**Formation energy and mean nearest-neighbour distance of crystals that contain zirconium**

All values below are calculated results, not measurements: formation energy and mean nearest-neighbour distance of 11 crystals that contain zirconium, obtained with LDA using CP2K.

```
crystal        structure  formation energy (eV/atom)  mean nearest-neighbour distance (Å)
Zr2Se3S               Cm                     -1.4863                                2.589
ZrSnTeSeS2          P3m1                     -0.8857                                2.636
ZrTe           NiAs type                     -0.9459                                2.886
ZrCoSb      half-Heusler                     -0.8014                                2.591
ZrTi2Pb3O9            Pm                     -2.6292                                2.000
Zr2CN               Pmmn                     -1.4791                                2.273
ZrP5                Cmcm                     -0.5034                                2.328
CaZr2PbO6         P4/mmm                     -3.0745                                2.200
Zr2Al3C4        P6_3/mmc                     -0.5319                                2.081
ZrS2            I4_1/amd                     -1.6474                                2.506
ZrMoPCl             Pmm2                     -0.8379                                2.501
```

Formation energy and mean nearest-neighbour distance show no clear relation in this table. The largest mean nearest-neighbour distance in the table belongs to ZrTe (2.886 Å), the smallest to ZrTi2Pb3O9 (2.000 Å).